## Crystals that contain nickel, calculated mean nearest-neighbour distance, density and net spin moment per atom

The following table gives mean nearest-neighbour distance, density and net spin moment per atom for 12 crystals that contain nickel. These are calculated values, obtained with VASP 6.6.1 at the PBE level. Mean atomic masses are taken from the formulae rather than from the calculations.

```
crystal	mean atomic mass (u)	mean nearest-neighbour distance (Å)	density (g/cm³)	net moment per atom (μB)
Ni3Au5 (P4mm)	145	2.636	15.76	0.1
Mn3Cd2Ni3C2 (P4mm)	59	2.096	8.18	0.6
Fe2Co3Ni3 (R-3m)	58	2.408	8.56	1.5
Al2CoNi (Pm)	43	2.478	6.00	0.1
Ni2PBr (R3m)	57	2.207	5.14	0.1
MnNi6Pd (P4/mmm)	64	2.527	9.06	0.9
EuGaNi2Si (I4mm)	73	2.491	7.30	1.4
Mn2FeCo2Ni2Cu (P4mm)	58	2.458	8.24	1.6
Fe3CoNi4Pt4 (Pmm2)	103	2.572	13.29	1.3
Co2NiIr (Pmmm)	92	2.502	12.85	1.0
Ga2Fe3Co3Ni2 (P4mm)	60	2.467	8.46	1.3
Ni3Pt2 (C2/m)	113	2.581	14.48	0.6
```

No clear trend links mean nearest-neighbour distance with net spin moment per atom across these crystals. The mean nearest-neighbour distance hardly differs between Al2CoNi and Ga2Fe3Co3Ni2 (2.478 Å, 2.467 Å), whereas the net spin moment per atom does (0.1 μB, 1.3 μB).